**Results for crystals of space group R-3m: density of states near the Fermi level and lattice parameter a**

This table contains density of states near the Fermi level and lattice parameter a of 6 crystals of space group R-3m. The values come from vdW-DF2 calculations run in SIESTA.

```
crystal	DOS within 0.2 eV of the Fermi level (states/eV per atom)	a (Å)
Hf2CN	0.248	3.3069
HfTaC2	0.252	3.2787
ZrTaC2	0.275	3.3013
TiTaC2	0.327	3.1820
Ti2CN	0.386	3.0949
TaCu	0.810	2.8468
```

Density of states near the Fermi level and lattice parameter a tend to move in opposite directions here. Crystals with a higher density of states near the Fermi level mostly show a smaller lattice parameter a. The tendency does not hold for ZrTaC2 compared with HfTaC2. With density of states near the Fermi level values of 0.275 states/eV per atom and 0.252 states/eV per atom, their lattice parameters a are 3.3013 Å and 3.2787 Å, so the lattice parameter a of ZrTaC2 is larger. Replacing one element by the next member of its group lowers the density of states near the Fermi level at each step: TiTaC2 0.327 states/eV per atom, ZrTaC2 0.275 states/eV per atom, HfTaC2 0.252 states/eV per atom.